## Calculated maximum shift of a host atom and defect formation energy for point defects in crystals that contain iodine

The values in the following table are the maximum shift of a host atom and defect formation energy of 7 point defects in crystals that contain iodine. I obtained them from PET-OMat-S+D3(BJ) calculations carried out in UPET 0.3.1.

| crystal | crystal structure | defect | max. shift of a host atom (Å) | defect formation energy (eV) |
|---|---|---|---|---|
| Li2IBr | P3m1 | Br vacancy, cell of 35 atoms | 0.123 | 4.44 |
| SbSeI | Pnma | I vacancy, cell of 23 atoms | 0.122 | 2.02 |
| GaCuI4 | I-4 | Ga-on-Cu antisite, cell of 30 atoms | 0.497 | 0.32 |
| Mg3ICl5 | P31m | Cl interstitial, cell of 28 atoms | 0.688 | 1.17 |
| Cd2AsI | R3m | Cd-on-As antisite, cell of 28 atoms | 0.631 | 1.22 |
| LaIO | P4/nmm | I vacancy, cell of 23 atoms | 0.027 | 3.42 |
| InCuPI | I2_12_12_1 | P vacancy, cell of 31 atoms | 1.165 | 1.06 |

A higher defect formation energy mostly goes with a smaller maximum shift of a host atom in this table. Compare the Cl interstitial in Mg3ICl5 and the Ga-on-Cu antisite in GaCuI4. Although the defect formation energy of the Cl interstitial in Mg3ICl5 (1.17 eV) is higher than that of the Ga-on-Cu antisite in GaCuI4 (0.32 eV), the maximum shift of a host atom of the Cl interstitial in Mg3ICl5 (0.688 Å) is larger than that of the Ga-on-Cu antisite in GaCuI4 (0.497 Å). The highest defect formation energy in the table belongs to the Br vacancy in Li2IBr (4.44 eV), the lowest to the Ga-on-Cu antisite in GaCuI4 (0.32 eV). Each defect is neutral, and its energy is given for exchange of atoms with the pure elements.